**The band gap, density and lattice parameter a of crystals of space group P4/nmm that contain copper**

We calculated the band gap, density and lattice parameter a for 11 crystals of space group P4/nmm that contain copper with LDA in VASP 6.6.1, and the results are listed below.

```
crystal  band gap (eV)  density (g/cm³)   a (Å)
TiCu              0.00              6.9  3.0427
Cu2Ge             0.00              8.5  3.6411
ZrCuGe2           0.00              7.9  3.7526
NaCuS             0.45              4.2  3.8039
CuBiSO            0.55              8.7  3.8083
CuBiSeO           0.28              9.3  3.8651
CuBiTeO           0.00              9.3  3.9686
BaCuSF            1.45              5.9  3.9869
BaCuSeF           1.28              6.5  4.1196
BaCuTeF           0.78              6.8  4.3204
KCuTe             0.63              5.1  4.4582
```

Crystals with a larger band gap mostly have a larger lattice parameter a as well. NaCuS and CuBiTeO go against this. With 0.45 eV, NaCuS has the larger band gap (for CuBiTeO it is 0.00 eV), but the lattice parameter a of NaCuS, 3.8039 Å, is smaller than that of CuBiTeO, 3.9686 Å. We can split the table into two groups: 3 crystals that contain fluorine, with a mean band gap of 1.17 eV, and the rest, with a mean of 0.24 eV.